**Data on transverse speed of sound, estimated Vickers hardness and mean nearest-neighbour distance for crystals of space group Pm**

The table lists transverse speed of sound, estimated Vickers hardness and mean nearest-neighbour distance for 12 crystals of space group Pm, calculated with SevenNet-0 in SevenNet.

```json
[
  {"crystal": "In6Sb2AsP3", "transverse speed of sound (km/s)": 1.8, "estimated Vickers hardness (GPa)": 2.3, "mean nearest-neighbour distance (Å)": 2.638},
  {"crystal": "Si5Ge8Sn6C", "transverse speed of sound (km/s)": 1.9, "estimated Vickers hardness (GPa)": 2.7, "mean nearest-neighbour distance (Å)": 2.442},
  {"crystal": "In8As5P3", "transverse speed of sound (km/s)": 2.0, "estimated Vickers hardness (GPa)": 3.0, "mean nearest-neighbour distance (Å)": 2.610},
  {"crystal": "Al3GaSb2As2", "transverse speed of sound (km/s)": 2.2, "estimated Vickers hardness (GPa)": 3.2, "mean nearest-neighbour distance (Å)": 2.525},
  {"crystal": "AlGaSbP", "transverse speed of sound (km/s)": 2.3, "estimated Vickers hardness (GPa)": 3.3, "mean nearest-neighbour distance (Å)": 2.468},
  {"crystal": "Ga6Sb2AsP3", "transverse speed of sound (km/s)": 2.2, "estimated Vickers hardness (GPa)": 3.4, "mean nearest-neighbour distance (Å)": 2.433},
  {"crystal": "Al6Sb2AsP3", "transverse speed of sound (km/s)": 2.9, "estimated Vickers hardness (GPa)": 4.2, "mean nearest-neighbour distance (Å)": 2.430},
  {"crystal": "Al2Ga2SbP3", "transverse speed of sound (km/s)": 2.8, "estimated Vickers hardness (GPa)": 4.4, "mean nearest-neighbour distance (Å)": 2.403},
  {"crystal": "Si2GeSn3N8", "transverse speed of sound (km/s)": 3.0, "estimated Vickers hardness (GPa)": 6.7, "mean nearest-neighbour distance (Å)": 1.855},
  {"crystal": "B6Sb2AsP3", "transverse speed of sound (km/s)": 3.3, "estimated Vickers hardness (GPa)": 7.4, "mean nearest-neighbour distance (Å)": 2.040},
  {"crystal": "Si2Ge3SnN8", "transverse speed of sound (km/s)": 3.7, "estimated Vickers hardness (GPa)": 10.0, "mean nearest-neighbour distance (Å)": 1.810},
  {"crystal": "Al5B3N8", "transverse speed of sound (km/s)": 5.7, "estimated Vickers hardness (GPa)": 15.9, "mean nearest-neighbour distance (Å)": 1.696}
]
```

Where the estimated Vickers hardness is higher, the transverse speed of sound is mostly higher as well. An exception is Ga6Sb2AsP3: its estimated Vickers hardness is higher than that of AlGaSbP (3.4 GPa against 3.3 GPa), but its transverse speed of sound is lower (2.2 km/s against 2.3 km/s). In6Sb2AsP3 has the lowest estimated Vickers hardness in the table, at 2.3 GPa. The highest estimated Vickers hardness, 15.9 GPa, is found for Al5B3N8. Among the 3 crystals that contain nitrogen, the estimated Vickers hardness averages 10.9 GPa. The other crystals average 3.8 GPa. Along the series B6Sb2AsP3 7.4 GPa, Al6Sb2AsP3 4.2 GPa, Ga6Sb2AsP3 3.4 GPa, In6Sb2AsP3 2.3 GPa, the estimated Vickers hardness decreases at each step down the group.